On the distance to the site's neighbours and maximum gap near the Fermi level of point defects in crystals that contain oxygen

Below are the distance to the site's neighbours and maximum gap near the Fermi level of 8 point defects in crystals that contain oxygen. All values were calculated with PBEsol in the unnamed plane-wave code.

| crystal | crystal structure | defect | mean distance to neighbours (Å) | max. gap near the Fermi level (eV) |
|---|---|---|---|---|
| GaAgO2 | R-3m | 14.3% Hg | 2.206 | 0.22 |
| TiO2 | I4_1/amd | 5.56% Pd | 1.974 | 1.67 |
| ZnAl2O4 | spinel | 25% Se | 2.151 | 1.72 |
| GeO2 | Pbcn | Li-doped, cell of 24 atoms | 1.989 | 1.90 |
| MgO2 | Pa-3 | B-doped, cell of 48 atoms | 1.266 | 2.07 |
| Hf2TiO6 | C222 | 25% Ag | 1.938 | 2.19 |
| AlBiO3 | R3c | 7.14% Sb | 2.342 | 2.72 |
| MgAl2O4 | Cmcm | 4.17% S | 2.192 | 4.32 |

Of all entries, the distance to the site's neighbours was largest for AlBiO3 with 7.14% Sb (2.342 Å) and smallest for B-doped MgO2 (1.266 Å). The maximum gap near the Fermi level and the distance to the site's neighbours did not appear to be related in any clear way here.